Below are the minimum direct gap and volume per atom of 12 crystals that contain sulfur. All values were calculated with optB88-vdW in CP2K.

| crystal | minimum direct gap (eV) | volume per atom (Å³) |
|---|---|---|
| Pb2SeS (P4/mmm) | 0.4 | 29.4 |
| PtTeS (F-43m) | 0.8 | 25.7 |
| ZnSnSeS (P-6m2) | 0.9 | 30.6 |
| HfSeS (R3m) | 1.1 | 23.7 |
| Y2CdS4 (spinel) | 1.1 | 25.6 |
| Mo2SeS3 (P3m1) | 1.2 | 19.0 |
| MoTeS (R3m) | 1.3 | 22.3 |
| W2Se3S (P-3m1) | 1.4 | 20.7 |
| LiAg2PS4 (I-42m) | 1.5 | 21.7 |
| W3MoS8 (Imm2) | 1.6 | 18.3 |
| MgCdS2 (I-42d) | 1.9 | 24.8 |
| SiS2 (I-42d) | 3.3 | 21.8 |

As a tendency, the minimum direct gap decreases as the volume per atom increases, so crystals with a larger volume per atom mostly show a smaller minimum direct gap. MgCdS2 goes against this tendency: its volume per atom is larger than that of Mo2SeS3 (24.8 Å³ against 19.0 Å³), yet its minimum direct gap is larger (1.9 eV against 1.2 eV). The 3 crystals that contain molybdenum have a mean volume per atom of 19.9 Å³, while the others have one of 24.9 Å³.